Films with (11-20) faces that contain niobium: calculated mean nearest-neighbour distance and surface energy

The following table reports the mean nearest-neighbour distance and surface energy of 8 films with (11-20) faces that contain niobium. All values were computed at the SevenNet-0 level with SevenNet.

```
crystal         crystal structure    film  mean nearest-neighbour distance (Å)  surface energy (J/m²)
TiNbN2(11-20)               P-6m2   5.8 Å                                 2.03                   2.38
TaNbN(11-20)                 P3m1   4.6 Å                                 2.07                   2.02
TaNbN2(11-20)               P-6m2   4.4 Å                                 2.10                   2.11
TaNb3N4(11-20)              P-6m2   5.9 Å                                 2.11                   1.54
NbN(11-20)                WC type   5.9 Å                                 2.13                   2.14
TaNbC2(11-20)               P-6m2   4.5 Å                                 2.15                   2.38
Nb2Al(11-20)             P6_3/mmc   4.6 Å                                 2.72                   1.90
Ta6Nb(11-20)                  R-3  12.3 Å                                 2.77                   2.52
```

The highest surface energy in the table is that of Ta6Nb(11-20), at 2.52 J/m², whereas TaNb3N4(11-20), at 1.54 J/m², has the lowest. Within this set, the mean nearest-neighbour distance does not vary in any consistent way with the surface energy.